This exercise uses calculated data for 8 crystals that contain sulfur. The table gives net spin moment per atom and mean nearest-neighbour distance, obtained with PBE in VASP.

```
crystal    structure  net moment per atom (μB)  mean nearest-neighbour distance (Å)
CrS2           I-42d                     0.667                                2.179
Cr4AlAgS8      F-43m                     0.857                                2.348
Ti2NbVS8        Pmmm                     0.098                                2.371
NaCr2S4         P2/m                     0.715                                2.453
VCuS2          P-3m1                     0.493                                2.465
KFeS2           C2/c                     0.000                                2.487
KGdIr2S6      P4/mmm                     0.654                                2.518
TbS        rock salt                     2.797                                2.802
```

Look at the column for the net spin moment per atom. Its largest entry, 2.797 μB, is that of TbS. Its smallest entry, 0.000 μB, is that of KFeS2. Plotting the net spin moment per atom against the mean nearest-neighbour distance would give a scattered picture. In this table the two show no clear connection.